### Comparing shear modulus, transverse speed of sound and volume per atom among crystals of space group Imm2 that contain tin

The table below lists the calculated shear modulus, transverse speed of sound and volume per atom of 10 crystals of space group Imm2 that contain tin, obtained with SevenNet-0 in SevenNet. The mean atomic mass in the table requires no calculation, since it follows from the formula.

| crystal | shear modulus (GPa) | mean atomic mass (u) | transverse speed of sound (km/s) | volume per atom (Å³) |
|---|---|---|---|---|
| SnPb2Te2Se | 17.1 | 145 | 1.539 | 33.3 |
| Cd2SnTe2Se | 16.3 | 113 | 1.571 | 28.3 |
| Si4Ge3Sn3 | 18.6 | 69 | 2.031 | 25.3 |
| Si3Ge5Sn2 | 16.6 | 68 | 1.898 | 24.6 |
| CuAuSn2 | 10.6 | 124 | 1.052 | 21.6 |
| MnCoSn2 | 36.4 | 88 | 2.131 | 18.2 |
| NaLaSn2O6 | 53.5 | 50 | 2.944 | 13.3 |
| Nb2VSnO8 | 59.2 | 40 | 3.288 | 12.2 |
| Ti2NbSnO8 | 77.8 | 36 | 3.875 | 11.6 |
| HfSiGeSnO8 | 111.9 | 44 | 4.054 | 10.7 |

Among these crystals, HfSiGeSnO8 has the highest transverse speed of sound at 4.054 km/s, while CuAuSn2 has the lowest at 1.052 km/s. There is a general trend for the shear modulus to be higher where the transverse speed of sound is higher. Not every crystal follows this pattern. Compare Cd2SnTe2Se and SnPb2Te2Se, whose transverse speed of sound values are 1.571 km/s and 1.539 km/s, respectively. Although the transverse speed of sound of Cd2SnTe2Se is higher, its shear modulus (16.3 GPa) is lower than that of SnPb2Te2Se (17.1 GPa).